## Young's modulus and longitudinal speed of sound, crystals of space group R-3m

Table lists 12 crystals of space group R-3m with Young's modulus and longitudinal speed of sound, calculated with MACE-MPA-0 in MACE.

| crystal | Young's modulus (GPa) | longitudinal speed of sound (km/s) |
|---|---|---|
| Al2NiAg | 96.81 | 4.9 |
| La4HfTi3O14 | 218.51 | 6.9 |
| CoNiCu2 | 194.19 | 5.4 |
| LaZrN2 | 283.65 | 6.8 |
| HfTaSi2 | 171.55 | 4.7 |
| TaW2B6 | 377.25 | 5.8 |
| Hf4NbN5 | 322.17 | 5.9 |
| CaPbSe2 | 65.22 | 3.7 |
| Zr6NbN7 | 306.64 | 7.5 |
| MgCd | 29.42 | 3.1 |
| Zr2V3Mn | 111.14 | 5.3 |
| Ga4InN5 | 260.32 | 6.7 |

- Crystals with a higher Young's modulus mostly have a higher longitudinal speed of sound as well.
- TaW2B6 and La4HfTi3O14 go against the trend. Young's modulus: 377.25 GPa and 218.51 GPa. Longitudinal speed of sound: 5.8 km/s and 6.9 km/s, so the longitudinal speed of sound of TaW2B6 is lower.
- Crystals that contain nitrogen: 4, mean Young's modulus 293.19 GPa. All others: mean 158.01 GPa.